## Layer spacing, mean nearest-neighbour distance, energy above the bulk and band gap of sheets that contain zirconium from calculation

In a series of SIESTA calculations with vdW-DF-C09, the layer spacing, mean nearest-neighbour distance, energy above the bulk and band gap were determined for 6 sheets that contain zirconium, and the table summarizes the outcome.

| crystal | form | layer spacing (Å) | mean nearest-neighbour distance (Å) | energy above the bulk (J/m²) | band gap (eV) |
|---|---|---|---|---|---|
| ZrNCl | 2 layers | 9.145 | 2.33 | 0.310 | 1.738 |
| ZrHf2S6 | 2 layers | 5.709 | 2.54 | 0.470 | 0.929 |
| ZrHf2Se3S3 | 3 layers | 5.934 | 2.58 | 0.450 | 0.490 |
| ZrSeS | 3 layers | 5.892 | 2.60 | 0.463 | 0.355 |
| ZrHf2Se6 | 2 layers | 6.071 | 2.67 | 0.427 | 0.415 |
| ZrTeSe | 2 layers | 6.402 | 2.76 | 0.448 | 0.000 |

A general tendency emerges from the data, in that a smaller mean nearest-neighbour distance is usually found in crystals with a larger band gap. An exception to the trend appears when ZrHf2Se6 is compared with ZrSeS. The band gap of ZrHf2Se6, 0.415 eV, is larger than that of ZrSeS, 0.355 eV, and still its mean nearest-neighbour distance is larger, 2.67 Å against 2.60 Å. The band gap of ZrNCl, 1.738 eV, is the largest in the set, whereas that of ZrTeSe, 0.000 eV, is the smallest.